Listed below are 13 crystals that contain zinc together with their minimum optical phonon frequency, minimum direct gap and maximum zone-centre phonon frequency without LO shift. All values were calculated with PBE using the unnamed plane-wave code.

| crystal | min. optical phonon at Γ (cm⁻¹) | minimum direct gap (eV) | max. phonon at Γ, no LO shift (cm⁻¹) |
|---|---|---|---|
| Ca2ZnN2 (I4/mmm) | 154.6 | 1.014 | 657.47 |
| Mg3ZnO4 (Cmmm) | 142.8 | 3.211 | 542.03 |
| Mg5ZnO6 (R3) | 144.5 | 2.820 | 528.11 |
| Zn3P2 (P4_2/nmc) | 14.9 | 0.319 | 342.47 |
| Mg5ZnS6 (R3) | 83.3 | 3.092 | 341.89 |
| Zn3CdS4 (P3m1) | 42.7 | 1.505 | 325.53 |
| Zn4SeS3 (P3m1) | 48.6 | 1.481 | 320.55 |
| Zn4Hg4SeS7 (P3m1) | 17.8 | 0.153 | 312.75 |
| Mg3ZnSe4 (P-43m) | 74.7 | 2.082 | 296.77 |
| Zn3Pb3TeSe3S2 (P31m) | 27.1 | 1.240 | 281.21 |
| Zn2BrCl3 (P-6m2) | -25.8 | 0.792 | 279.72 |
| MgZnTe2 (P3m1) | 39.4 | 1.225 | 249.92 |
| ZnPbTe2 (P-4m2) | 34.0 | 1.255 | 146.74 |

The largest minimum direct gap in the table is found for Mg3ZnO4 (3.211 eV), the smallest for Zn4Hg4SeS7 (0.153 eV). In general, the minimum optical phonon frequency is higher where the minimum direct gap is larger. An exception is found for Zn3CdS4 and Ca2ZnN2: the minimum direct gap of Zn3CdS4 is larger (1.505 eV against 1.014 eV), yet its minimum optical phonon frequency is lower (42.7 cm⁻¹ against 154.6 cm⁻¹). Among the listed crystals, 5 contain magnesium. Their mean minimum direct gap is 2.486 eV, against 0.970 eV for the others. The phonon frequencies are tabulated with imaginary ones written as negative. Any negative value thus shows that this form of the structure is not stable.